# Calculated defect formation energy and maximum shift of a host atom of point defects in crystals that contain oxygen

For 18 point defects in crystals that contain oxygen, MACE calculations at the MACE-MPA-0 level give the defect formation energy and maximum shift of a host atom shown below.

| crystal | crystal structure | defect | defect formation energy (eV) | max. shift of a host atom (Å) |
|---|---|---|---|---|
| ScNbO4 | Pmc2_1 | Sc vacancy, cell of 23 atoms | 12.652 | 0.1 |
| Y2TaNbO8 | P2 | Y vacancy (site 2 of 2), cell of 23 atoms | 12.286 | 0.8 |
| HfSnO4 | Cmmm | Sn vacancy, cell of 23 atoms | 11.312 | 0.2 |
| SiSn3O8 | C2/m | Sn vacancy (site 2 of 2), cell of 35 atoms | 10.347 | 0.2 |
| Mg2GeO4 | P-3m1 | Mg vacancy (site 2 of 2), cell of 27 atoms | 9.412 | 0.1 |
| SiO2 | C2 | O vacancy (site 3 of 5), cell of 23 atoms | 6.144 | 0.4 |
| ZrHfO4 | P2_1 | O vacancy (site 3 of 4), cell of 23 atoms | 6.087 | 0.1 |
| LuNbO4 | P2/c | O vacancy (4-fold site), cell of 23 atoms | 5.445 | 0.1 |
| ZrNbO4 | P-4m2 | O vacancy (next to 2 Zr), cell of 23 atoms | 5.342 | 0.1 |
| MgZn3O4 | Pmm2 | O vacancy (next to 2 Mg and 2 Zn), cell of 31 atoms | 5.319 | 0.3 |
| HfTiO4 | P2_1/m | O vacancy (next to 2 Hf and 1 Ti), cell of 23 atoms | 5.248 | 0.5 |
| MgH2SeO5 | C2/c | Mg-on-Se antisite, cell of 36 atoms | 4.466 | 0.4 |
| MgCdSn2O6 | R3 | Cd vacancy, cell of 39 atoms | 4.306 | 0.2 |
| Sc2GaInO6 | P-3m1 | Ga-on-Sc antisite, cell of 30 atoms | 3.840 | 0.1 |
| TiO2 | P4_2/mnm | Ti vacancy, cell of 47 atoms | 3.301 | 0.2 |
| MgO | wurtzite | Mg vacancy, cell of 47 atoms | 1.214 | 0.5 |
| ZrHf3O8 | P-4m2 | Zr-on-Hf antisite (site 2 of 2), cell of 48 atoms | 0.595 | 0.0 |
| ScInO3 | P6_3/mmc | Sc-on-In antisite, cell of 30 atoms | -4.558 | 0.1 |

The defect formation energy is highest for the Sc vacancy in ScNbO4, at 12.652 eV, and lowest for the Sc-on-In antisite in ScInO3, at -4.558 eV. Here defect formation energy says little about maximum shift of a host atom.

The energies given are for neutral defects and for atoms exchanged with the pure elements.